**Table of band gaps for crystals that contain germanium**

Calculations with PBE0 in VASP 6.6.1 yield the band gaps for 9 crystals that contain germanium. These values make up the table. The structures used here come from an earlier relaxation with LDA. No calculation enters the mean atomic mass. It is derived from the formula of each crystal.

| crystal | structure | mean atomic mass (u) | band gap (eV) |
|---|---|---|---|
| TiGeC2 | P6_3mc | 36.13 | 2.703 |
| HfGe5N8 | R-3m | 46.69 | 3.222 |
| ZrGe5N8 | R-3m | 40.46 | 3.087 |
| Mg2SiGeN4 | Pc | 25.67 | 5.829 |
| SiGe3 | P-3m1 | 61.49 | 1.470 |
| Si2GeO6 | C222 | 24.98 | 7.562 |
| GeO2 | rutile | 34.88 | 4.662 |
| Si14GeSn | P-42m | 36.53 | 1.542 |
| Si2GeSn | Pmm2 | 61.88 | 1.312 |

Crystals with a larger band gap tend to have a lower mean atomic mass. Compare HfGe5N8 with TiGeC2. The band gap is 3.222 eV for HfGe5N8 and 2.703 eV for TiGeC2. The mean atomic mass, however, is 46.69 u for HfGe5N8 and 36.13 u for TiGeC2, so it is higher for HfGe5N8. Among these crystals, Si2GeO6 reaches the largest band gap. The crystal with the smallest band gap is Si2GeSn.